### Crystals of two elements: effective hole mass and band gap

Here we collect 17 crystals of two elements. For each, the effective hole mass and band gap were calculated with GLLB-SC, using GPAW 26.7.0. We take the crystal structures as relaxed earlier with PBE+D3(BJ).

| crystal | hole mass (mₑ) | band gap (eV) |
|---|---|---|
| PdBr2 (C2/c) | 1.690 | 1.3 |
| SbI3 (R-3) | 1.456 | 3.1 |
| As2S3 (P-1) | 1.253 | 2.7 |
| P2S3 (P-1) | 1.050 | 2.9 |
| MoSe2 (R3m) | 0.915 | 1.2 |
| GeC (R-3m) | 0.848 | 2.1 |
| TeF4 (P2_12_12_1) | 0.796 | 6.1 |
| AuCl (P4_2/ncm) | 0.793 | 3.1 |
| SnS2 (CdI2 type) | 0.767 | 2.3 |
| AuBr (P4_2/ncm) | 0.742 | 2.6 |
| MoS2 (R3m) | 0.709 | 1.2 |
| MoS2 (P6_3/mmc) | 0.705 | 1.2 |
| ZrS2 (CdI2 type) | 0.696 | 1.6 |
| WS2 (R3m) | 0.633 | 1.4 |
| CuI (P3m1) | 0.571 | 3.0 |
| AuI (P4_2/ncm) | 0.513 | 2.2 |
| GaSe (P6_3mc) | 0.269 | 1.5 |

For AuCl 3.1 eV, AuBr 2.6 eV, AuI 2.2 eV, which differ only in one element from the same group, the band gap decreases from each crystal to the next. For this set of crystals, the band gap and the effective hole mass vary without any clear link between them. The 3 crystals that contain molybdenum have a mean band gap of 1.2 eV, while the others have a mean of 2.6 eV.